**Calculated distance to the site's neighbours and maximum gap near the Fermi level for carbon-doped crystals**

Below are the calculated distance to the site's neighbours and maximum gap near the Fermi level of 14 carbon-doped crystals. The calculations used r2SCAN as implemented in VASP 6.6.1.

```
crystal	crystal structure	defect	mean distance to neighbours (Å)	max. gap near the Fermi level (eV)
Mg3BN3	P4/mmm	C-doped, cell of 56 atoms	2.175	0.208
In4SbP3	P-43m	C-doped, cell of 32 atoms	2.231	0.220
SiGe	zinc blende	C-doped, cell of 32 atoms	2.086	0.526
YSc2AlN4	Cm	C-doped, cell of 32 atoms	2.270	0.576
Sc3Al2N5	R-3m	C-doped, cell of 40 atoms	2.168	0.674
B6AsP5	Cm	C-doped, cell of 36 atoms	1.712	1.290
ZrBN2Cl	I-4m2	C-doped, cell of 25 atoms	1.453	1.352
Al2Ga2As3P	P-4m2	C-doped, cell of 32 atoms	2.015	1.366
SiB3	Imma	C-doped, cell of 32 atoms	1.776	1.568
Al2AsP	P3m1	C-doped, cell of 48 atoms	2.034	1.579
AlAs	zinc blende	C-doped, cell of 32 atoms	1.999	1.616
B12AsP	R3m	C-doped, cell of 56 atoms	1.775	2.498
NaNO2	Imm2	C-doped, cell of 32 atoms	1.179	2.715
Si2GeN4	spinel	C-doped, cell of 28 atoms	1.917	2.817
```

In most pairs of crystals, the one with the larger maximum gap near the Fermi level has the smaller distance to the site's neighbours. A departure from this pattern is seen for C-doped Al2AsP and C-doped B6AsP5. Their maximum gaps near the Fermi level are 1.579 eV and 1.290 eV, so C-doped Al2AsP has the larger maximum gap near the Fermi level, but the distances to the site's neighbours are 2.034 Å and 1.712 Å, so the distance to the site's neighbours of C-doped Al2AsP is larger. The comparison of C-doped AlAs with C-doped ZrBN2Cl also runs against the tendency. The maximum gap near the Fermi level of C-doped AlAs is larger (1.616 eV versus 1.352 eV), but its distance to the site's neighbours is larger (1.999 Å versus 1.453 Å).